Below are the electron affinity, minimum direct gap and ionisation energy of 18 films with (100) faces, all calculated with r2SCAN using VASP 6.6.1. I took the structures from an earlier relaxation with PBEsol.

| crystal | crystal structure | film | electron affinity (eV) | minimum direct gap (eV) | ionisation energy (eV) |
|---|---|---|---|---|---|
| WO3(100) | P4/ncc | 7.9 Å | 6.939 | 2.013 | 8.94 |
| GeSnO4(100) | P-42_1m | 9.2 Å | 6.221 | 2.198 | 8.42 |
| SnO2(100) | rutile | 4.8 Å | 6.085 | 2.462 | 8.41 |
| Si4C(100) | I-4m2 | 3.5 Å | 4.396 | 0.435 | 4.59 |
| Te2Se(100) | C2 | 14.4 Å | 4.147 | 0.632 | 4.78 |
| MgGeO3(100) | C2/m | 6.2 Å | 4.049 | 4.314 | 8.28 |
| LiHgTe(100) | Pnma | 7.8 Å | 3.980 | 1.053 | 4.94 |
| AlIn4As5(100) | I-4m2 | 8.5 Å | 3.888 | 1.311 | 5.20 |
| CdPb3Te4(100) | C2/m | 7.3 Å | 3.747 | 0.923 | 4.30 |
| AlGa4As5(100) | I-4 | 13.5 Å | 3.680 | 1.266 | 4.70 |
| SiGeSn(100) | Imm2 | 8.2 Å, H-capped | 3.470 | 1.154 | 4.62 |
| Zn6Te5Se(100) | C2 | 12.7 Å | 3.336 | 2.129 | 5.46 |
| ZrTiO4(100) | Pmn2_1 | 5.8 Å | 3.274 | 4.601 | 7.88 |
| Y2TeO2(100) | I4/mmm | 3.9 Å | 3.073 | 1.572 | 4.65 |
| SrZnNF(100) | P4/nmm | 3.7 Å | 1.872 | 1.175 | 3.05 |
| HfO2(100) | P4_2/nmc | 10.7 Å | 1.671 | 4.358 | 5.98 |
| KLaTiO4(100) | P4/nmm | 3.8 Å | 1.581 | 3.966 | 5.52 |
| BaIF(100) | P4/nmm | 6.9 Å | 1.095 | 3.929 | 5.02 |

The highest ionisation energy in the table belongs to WO3(100) (8.94 eV), the lowest to SrZnNF(100) (3.05 eV). Crystals with a larger minimum direct gap mostly have a higher ionisation energy as well. Against this trend, HfO2(100) has an ionisation energy of 5.98 eV, which is lower than the 8.94 eV of WO3(100), although its minimum direct gap of 4.358 eV is larger than the 2.013 eV of WO3(100). The 8 crystals that contain oxygen have a mean ionisation energy of 7.26 eV, the others a mean of 4.67 eV.